For 19 films that contain zinc, we calculated the minimum direct gap and surface energy with PBE, using VASP. The results are collected in the table.

```
crystal              crystal structure    film  minimum direct gap (eV)  surface energy (J/m²)
Zn2Hg3Te3Se2(11-20)                R3m   8.9 Å                    0.903                  0.088
ZnTe(11-20)                   wurtzite   8.7 Å                    1.986                  0.200
Zn3TeSeS(11-20)                   P3m1   8.2 Å                    1.776                  0.214
ZnHgTeSe(11-20)                    R3m   4.4 Å                    1.722                  0.060
Mg2ZnCdO4(010)                      Cm   8.4 Å                    1.618                  0.969
ZnHg2Se2S(010)                      Cm   4.2 Å                    1.480                  0.127
ZnBeO2(11-20)                     P3m1   7.4 Å                    2.441                  0.486
ZnBeSe2(11-20)                    P3m1   7.7 Å                    2.656                  0.243
Zn4CdTe5(100)                    I-4m2   8.9 Å                    1.579                  0.220
TiZnO3(010)                     Pna2_1   5.1 Å                    2.937                  0.885
Zn3SO2(100)                       Imm2   7.0 Å                    1.794                  0.496
Mg2ZnO3(001)                      Immm  18.1 Å                    1.449                  2.019
ZnHg2Te3(100)                     Imm2   9.1 Å                    0.836                  0.134
ZnGeN2(11-20)                     P3m1   6.4 Å                    0.407                  1.015
Zn3CdO4(11-20)                    P3m1   5.0 Å                    1.291                  0.768
ZnSb(001)                         Pbca  12.3 Å                    0.591                  0.264
ZnCl2(110)                       I-42d   8.3 Å                    3.722                  0.208
ZnSiN2(100)                     Pna2_1  13.2 Å                    2.002                  1.837
Zn5Te3Se2(11-20)                   R3m   6.4 Å                    1.753                  0.255
```

If you sort the crystals by minimum direct gap, the surface energy column shows no clear pattern. ZnTe(11-20) (minimum direct gap 1.986 eV, surface energy 0.200 J/m²) and ZnSiN2(100) (minimum direct gap 2.002 eV, surface energy 1.837 J/m²) show that two crystals with nearly equal minimum direct gap can differ clearly in surface energy.

Among the crystals in the table, 7 contain tellurium. Their mean surface energy is 0.167 J/m², compared with 0.776 J/m² for all others. The highest surface energy in the table belongs to Mg2ZnO3(001) and the lowest surface energy to ZnHgTeSe(11-20).